**Table of surface energy and band gap for films that contain oxygen**

The surface energy and band gap shown here for 14 films that contain oxygen are calculated values. CP2K was used, with PBE as the method.

```
crystal,crystal structure,film,surface energy (J/m²),band gap (eV)
Al2O3(0001),R-3c,13.0 Å,1.58,5.0
MgO(001),rock salt,8.4 Å,0.96,3.5
Mg2As2O7(110),C2/m,10.3 Å,0.49,3.0
HfTiO4(100),P-42_1m,9.5 Å,0.85,3.0
NbSi2BiO8(100),I-4m2,10.3 Å,0.38,1.8
NbVO5(100),Pmn2_1,9.3 Å,0.56,1.6
Mg2Zn3O5(100),C2/m,6.8 Å,0.83,1.3
NbCrO4(110),I4_1md,7.0 Å,0.95,0.9
Li2NbBiO6(11-20),R-3,10.5 Å,0.92,0.8
Cs2O(11-20),R-3m,6.4 Å,0.19,0.6
GaCuO2(11-20),P6_3/mmc,6.0 Å,0.82,0.5
KAlMo2O8(10-10),P-3m1,4.9 Å,1.93,0.5
La2BiO2(100),I4/mmm,4.1 Å,0.69,0.0
HfWO4(101),P4/mmm,11.6 Å,0.92,0.0
```

When the band gap and the surface energy are compared across the table, no consistent relation is found.